### Crystals that contain bismuth: formation energy, mean nearest-neighbour distance and density of states near the Fermi level

The table below lists the formation energy, mean nearest-neighbour distance and density of states near the Fermi level of 8 crystals that contain bismuth, all calculated with PBEsol in VASP 6.6.1.

| crystal | structure | formation energy (eV/atom) | mean nearest-neighbour distance (Å) | DOS within 0.2 eV of the Fermi level (states/eV per atom) |
|---|---|---|---|---|
| Bi3Sb2Te5 | R-3m | -0.052 | 3.16 | 0.6 |
| CdGeBi2 | P-4m2 | 0.152 | 3.01 | 0.5 |
| Mg4Bi2Se | P4/mmm | -0.228 | 2.88 | 0.4 |
| PtBi2 | CdI2 type | -0.199 | 2.76 | 0.6 |
| InNi2Bi | Pmn2_1 | -0.046 | 2.60 | 0.6 |
| In2Ni6BiSb | Pmm2 | -0.065 | 2.49 | 0.6 |
| Sr2Ti2Bi2OF2 | I4/mmm | -2.196 | 2.42 | 0.4 |
| TiAl2BiO6 | P4/mmm | -2.246 | 1.97 | 0.3 |

- Of all the crystals here, TiAl2BiO6 has the smallest mean nearest-neighbour distance, 1.97 Å, and Bi3Sb2Te5 the largest, 3.16 Å.
- Crystals with a higher formation energy mostly have a larger mean nearest-neighbour distance as well, though not in every case.
- Compare InNi2Bi and Mg4Bi2Se: InNi2Bi has a formation energy of -0.046 eV/atom and Mg4Bi2Se one of -0.228 eV/atom, so InNi2Bi has the higher formation energy. Its mean nearest-neighbour distance is smaller, though: 2.60 Å for InNi2Bi, 2.88 Å for Mg4Bi2Se.